### Films with (001) faces: surface energy and mean nearest-neighbour distance

This table gathers the surface energy and mean nearest-neighbour distance of 14 films with (001) faces, all computed at the PET-OMat-S level with UPET.

| crystal | crystal structure | film | surface energy (J/m²) | mean nearest-neighbour distance (Å) |
|---|---|---|---|---|
| LiBr(001) | rock salt | 16.5 Å | 0.1 | 2.677 |
| MgNiTe4(001) | P2_1/c | 13.4 Å | 0.2 | 2.645 |
| BaSe(001) | rock salt | 16.4 Å | 0.3 | 3.296 |
| SrSi2(001) | P4_332 | 8.1 Å | 0.7 | 2.645 |
| CaSi(001) | Cmcm | 9.7 Å | 0.8 | 2.746 |
| ScGe(001) | Cmcm | 16.8 Å | 1.2 | 2.688 |
| YNi(001) | Pnma | 8.2 Å | 1.2 | 2.592 |
| Co2Cu(001) | P2/m | 12.1 Å | 1.7 | 2.431 |
| HfC(001) | rock salt | 9.3 Å | 1.7 | 2.274 |
| FeCo5(001) | P2/m | 18.1 Å | 2.1 | 2.464 |
| Ni3Pt2(001) | C2/m | 8.3 Å | 2.1 | 2.510 |
| Co2Pd(001) | Immm | 4.0 Å | 2.5 | 2.474 |
| FeMoP(001) | Pnma | 13.3 Å | 2.6 | 2.299 |
| V2B3(001) | Cmcm | 6.0 Å | 3.6 | 1.919 |

As a rule, though not without exceptions, the mean nearest-neighbour distance falls as the surface energy rises. One departure from the rule concerns Co2Pd(001) and HfC(001). Although Co2Pd(001) has the higher surface energy (2.5 J/m², compared with 1.7 J/m²), its mean nearest-neighbour distance of 2.474 Å is larger than the 2.274 Å of HfC(001). The spread in mean nearest-neighbour distance is bounded by V2B3(001), at 1.919 Å, and BaSe(001), at 3.296 Å.